## Density of states near the Fermi level, density and volume per atom of crystals of space group P-62m

Using the unnamed code with PBEsol, we computed the density of states near the Fermi level, density and volume per atom of 9 crystals of space group P-62m. The table gives the values.

```
crystal  DOS within 0.2 eV of the Fermi level (states/eV per atom)  density (g/cm³)  volume per atom (Å³)
YAgSi                                                         0.16             6.45                 19.29
TiNiSi                                                        0.64             5.79                 12.87
YAgSn                                                         0.16             7.69                 22.71
Ti6Si2B                                                       0.65             4.58                 14.28
Ti2Ge                                                         0.60             5.87                 15.87
ZrReSi                                                        0.28            10.74                 15.75
HfMnGe                                                        0.87            10.94                 15.49
YAgGe                                                         0.15             7.48                 19.94
ScAgSn                                                        0.22             7.28                 20.65
```

Of the crystals in the table, HfMnGe had the highest density of states near the Fermi level (0.87 states/eV per atom) and YAgGe the lowest density of states near the Fermi level (0.15 states/eV per atom). As a tendency, a larger volume per atom went with a lower density of states near the Fermi level in this table. An exception to this was found in HfMnGe compared with TiNiSi: 15.49 Å³ against 12.87 Å³ for the volume per atom, which is larger for HfMnGe, but 0.87 states/eV per atom against 0.64 states/eV per atom for the density of states near the Fermi level, which is higher for HfMnGe.